Crystals that contain lithium: mean nearest-neighbour distance and band gap

For 9 crystals that contain lithium, the mean nearest-neighbour distance and band gap were calculated with rSCAN using GPAW 26.7.0. The results are given in the table.

```
crystal               mean nearest-neighbour distance (Å)  band gap (eV)
Na3LiI4 (Pm-3m)                                    3.1877          4.437
Li3Sb (Fm-3m)                                      2.8415          1.046
Li3As (Fm-3m)                                      2.6547          1.566
LiCuSb (P6_3mc)                                    2.6411          0.000
Li2Pt (P6_3/mmc)                                   2.5058          0.000
LiZnP (half-Heusler)                               2.4698          1.592
Li7AgO4 (P-43m)                                    2.0420          2.889
Li4BiH4 (I4/m)                                     1.9699          0.000
Li2CN2 (I4/mmm)                                    1.5625          4.016
```

The band gap and the mean nearest-neighbour distance show no systematic relation here. Of the crystals in the table, Na3LiI4 has the largest mean nearest-neighbour distance (3.1877 Å) and Li2CN2 the smallest mean nearest-neighbour distance (1.5625 Å).